Below you find the transverse speed of sound and shear modulus for 8 crystals of space group P2/c. The numbers are calculated values. We used PET-MAD-S 1.6 in UPET.

```json
[
  {"crystal": "CsSbSe2", "transverse speed of sound (km/s)": 0.96, "shear modulus (GPa)": 4},
  {"crystal": "KSbSe2", "transverse speed of sound (km/s)": 1.26, "shear modulus (GPa)": 6},
  {"crystal": "Mg3SbAs", "transverse speed of sound (km/s)": 2.22, "shear modulus (GPa)": 19},
  {"crystal": "AuPdSn8", "transverse speed of sound (km/s)": 1.50, "shear modulus (GPa)": 19},
  {"crystal": "LaSiGe", "transverse speed of sound (km/s)": 1.83, "shear modulus (GPa)": 20},
  {"crystal": "CaCuAuSn2", "transverse speed of sound (km/s)": 1.65, "shear modulus (GPa)": 21},
  {"crystal": "AlAgMo2O8", "transverse speed of sound (km/s)": 2.66, "shear modulus (GPa)": 39},
  {"crystal": "AlAgTe2O8", "transverse speed of sound (km/s)": 2.78, "shear modulus (GPa)": 47}
]
```

The shear modulus spans a range from 4 GPa for CsSbSe2 to 47 GPa for AlAgTe2O8. Compare the shear modulus with the transverse speed of sound. On the whole, a higher shear modulus comes with a higher transverse speed of sound. The tendency does not always hold. For CaCuAuSn2 the shear modulus is 21 GPa, for Mg3SbAs it is 19 GPa. The transverse speed of sound of CaCuAuSn2 is 1.65 km/s, which is lower than the 2.22 km/s of Mg3SbAs. The mean shear modulus is 10 GPa for the 3 crystals that contain antimony. It is 29 GPa for all the others.